## Table of density and minimum optical phonon frequency for crystals of space group C2/m

For 13 crystals of space group C2/m, the table gives the density and minimum optical phonon frequency as calculated with r2SCAN in the unnamed plane-wave code.

| crystal | density (g/cm³) | min. optical phonon at Γ (cm⁻¹) |
|---|---|---|
| Na2GaCoO4 | 5.09 | 187.8 |
| Sc4GaN5 | 4.82 | 112.5 |
| Si4Ge | 2.98 | 100.9 |
| AlGa2Ag3O6 | 6.96 | 84.2 |
| SiGeSn | 4.77 | 60.8 |
| Ba2Nb2O7 | 4.23 | 56.3 |
| BaC2 | 3.82 | 41.8 |
| CdPb5S6 | 7.24 | 37.4 |
| NaLi2Bi3S6 | 5.30 | 15.3 |
| In2S3 | 4.52 | -58.4 |
| Y2Sc3GaN6 | 5.29 | -75.6 |
| YGa4N5 | 6.88 | -135.2 |
| Si3CO8 | 4.06 | -460.4 |

Between the minimum optical phonon frequency and the density there is no clear relation in this data. The density ranges from 2.98 g/cm³ for Si4Ge to 7.24 g/cm³ for CdPb5S6. Of the crystals in the table, 3 contain silicon. Their mean density is 3.94 g/cm³, against 5.42 g/cm³ for the remaining ones. Convention: a minus sign on a phonon frequency marks it as imaginary. Any such value means that the structure, as given, is not stable.